The following table collects the minimum optical phonon frequency, volume per atom, maximum zone-centre phonon frequency without LO shift and bulk modulus for 12 crystals of three elements. Every entry comes from a calculation with MACE-MPA-0+D3(BJ) in MACE 0.3.16.

```
crystal            min. optical phonon at Γ (cm⁻¹)  volume per atom (Å³)  max. phonon at Γ, no LO shift (cm⁻¹)  bulk modulus (GPa)
Al5GaN6 (R32)                               -29.89                  9.91                                   741              227.29
Y2Sc3N5 (C2/m)                              176.55                 12.61                                   571              189.80
LuGaO3 (R32)                                123.74                 11.61                                   627              185.39
Zr3Si3N8 (Pm)                                55.19                 13.53                                   792              126.57
MgSn7O8 (I4mm)                               27.67                 17.91                                   571               59.31
Cd3Te3O10 (P2_1)                             43.07                 14.80                                   739               59.14
AlAgTe2 (P3m1)                               55.89                 26.34                                   249               55.60
PtSnS4 (P3m1)                                23.10                 20.61                                   340               54.21
PtSnS4 (P2/m)                                97.06                 20.46                                   330               51.38
MgSn3O4 (P4mm)                               32.97                 17.68                                   613               48.24
ZrHf4Se10 (C2/m)                             49.00                 24.02                                   216               30.54
SiSn4Se10 (P-3m1)                            11.32                 24.80                                   337               28.87
```

Comparing the columns, crystals with a larger volume per atom mostly have a lower bulk modulus. An exception appears with AlAgTe2 and MgSn3O4. Although AlAgTe2 has the larger volume per atom (26.34 Å³ against 17.68 Å³), its bulk modulus of 55.60 GPa is higher than the 48.24 GPa of MgSn3O4. The bulk modulus ranges from 28.87 GPa for SiSn4Se10 up to 227.29 GPa for Al5GaN6. Look at the signs in the phonon table. Any negative entry is how an imaginary frequency is written, and an imaginary frequency tells us the structure is not stable in this form.